The table below gives the density, mean nearest-neighbour distance and band gap of 6 crystals of space group Pmn2_1, as calculated with PBEsol+D3 in SIESTA. No calculation was needed for the mean atomic mass, since it follows from the formula. Band gaps calculated with PBEsol+D3 are usually smaller than measured ones.

| crystal | density (g/cm³) | mean nearest-neighbour distance (Å) | band gap (eV) | mean atomic mass (u) |
|---|---|---|---|---|
| Mg2TeSe | 3.63 | 2.62 | 2.08 | 64 |
| GaAlAs2 | 4.49 | 2.45 | 1.20 | 62 |
| Zn2TeSe | 5.59 | 2.48 | 0.96 | 84 |
| In2SeS | 5.89 | 2.59 | 0.37 | 85 |
| Cd2TeSe | 5.91 | 2.66 | 0.52 | 108 |
| HgCdTe2 | 7.02 | 2.79 | 0.21 | 142 |

The mean nearest-neighbour distance ranges from 2.45 Å for GaAlAs2 to 2.79 Å for HgCdTe2. The mean nearest-neighbour distance and the mean atomic mass broadly rise together: the crystals with a larger mean nearest-neighbour distance mostly have a higher mean atomic mass. Against this tendency, Mg2TeSe has a larger mean nearest-neighbour distance than Zn2TeSe (2.62 Å against 2.48 Å) and still a lower mean atomic mass (64 u against 84 u).